**Aluminium vacancies and their outward shift of the neighbours, defect formation energy and maximum shift of a host atom**

The outward shift of the neighbours, defect formation energy and maximum shift of a host atom of 11 aluminium vacancies were computed with PET-OMat-S+D3(BJ) in UPET 0.3.1. The table collects the results.

```
crystal	crystal structure	defect	mean outward shift of neighbours (Å)	defect formation energy (eV)	max. shift of a host atom (Å)
AlSb	Cmc2_1	Al vacancy, −1% biaxial strain in the (10-10) plane, cell of 31 atoms	-0.368	2.34	0.43
AlInSbP	R3m	Al vacancy, cell of 27 atoms	-0.429	2.54	0.46
GaAlP2	R3m	Al vacancy, cell of 27 atoms	-0.072	2.96	0.48
Al2GaAs3	P3m1	Al vacancy (site 1 of 2), +1% biaxial strain in the (0001) plane, cell of 53 atoms	-0.298	3.67	0.43
AlGaInP3	Cm	Al vacancy, cell of 35 atoms	-0.271	4.75	0.41
Al4GaP5	Imm2	Al vacancy (site 1 of 2), cell of 29 atoms	-0.177	5.21	0.20
Ti2AlCuO6	R3	Al vacancy, cell of 39 atoms	0.179	6.49	0.32
AlH3	Fd-3m	Al vacancy, cell of 63 atoms	-0.147	6.55	0.21
Al2InN3	Cmc2_1	Al vacancy (site 1 of 2), cell of 23 atoms	0.225	9.11	0.24
ZnAl6SiN8	Pm	Al vacancy (site 1 of 4), cell of 31 atoms	0.175	9.47	0.21
AlIn3O6	R3	Al vacancy, cell of 39 atoms	0.228	12.43	0.26
```

There is a tendency for the defect formation energy to decrease as the maximum shift of a host atom increases. An exception is the Al vacancy in AlIn3O6. Its maximum shift of a host atom is larger than that of the Al vacancy in Al4GaP5 (0.26 Å against 0.20 Å), but its defect formation energy is higher: 12.43 eV against 5.21 eV. The largest maximum shift of a host atom in the table is that of the Al vacancy in GaAlP2, 0.48 Å. The smallest is that of the Al vacancy in Al4GaP5, 0.20 Å. All defects are neutral, and their energies refer to exchange of atoms with the pure elements.